Below are 6 point defects in crystals that contain germanium with their distance to the site's neighbours and change in volume per atom. Each value was computed in SevenNet at the SevenNet-l3i5 level.

| crystal | crystal structure | defect | mean distance to neighbours (Å) | change in volume (%) |
|---|---|---|---|---|
| ZnGeO3 | Pnma | P-doped, cell of 40 atoms | 2.252 | 3.7 |
| Ta2NbGe6 | C222 | V-doped, cell of 36 atoms | 2.790 | −0.5 |
| Si7Ge3 | Cm | Al-doped, cell of 30 atoms | 2.466 | 0.8 |
| GeNi2O4 | spinel | P-doped, cell of 56 atoms | 2.177 | 2.0 |
| SiGe | zinc blende | 6.25% Au | 2.520 | 0.4 |
| WSiGe | Cmmm | 8.33% Sn | 2.744 | 1.3 |

In most cases, where the change in volume per atom is larger, the distance to the site's neighbours is smaller. Not all pairs follow the trend. P-doped ZnGeO3 has a larger change in volume per atom than P-doped GeNi2O4 (3.7 % vs. 2.0 %). Its distance to the site's neighbours is larger, though: 2.252 Å vs. 2.177 Å.